Volume per atom and density of states near the Fermi level for a set of crystals of space group Cmcm

Using VASP with PBE, we obtained the volume per atom and density of states near the Fermi level of 9 crystals of space group Cmcm, listed below.

| crystal | volume per atom (Å³) | DOS within 0.2 eV of the Fermi level (states/eV per atom) |
|---|---|---|
| WSiGe | 14.553 | 0.169 |
| TiCuGe | 14.827 | 0.687 |
| Hf3AlN | 16.793 | 0.482 |
| Zr3AlN | 17.574 | 0.603 |
| ZrSi | 17.718 | 0.283 |
| Ti3Sn | 17.982 | 0.994 |
| Au | 18.016 | 0.303 |
| MgAl2 | 18.349 | 0.415 |
| YAlSi | 19.680 | 0.292 |

In this set, the volume per atom spans 14.553 Å³ (WSiGe) to 19.680 Å³ (YAlSi). No clear trend links the density of states near the Fermi level to the volume per atom within this table. The mean volume per atom comes to 18.099 Å³ across the 4 crystals that contain aluminium, and to 16.619 Å³ across the others.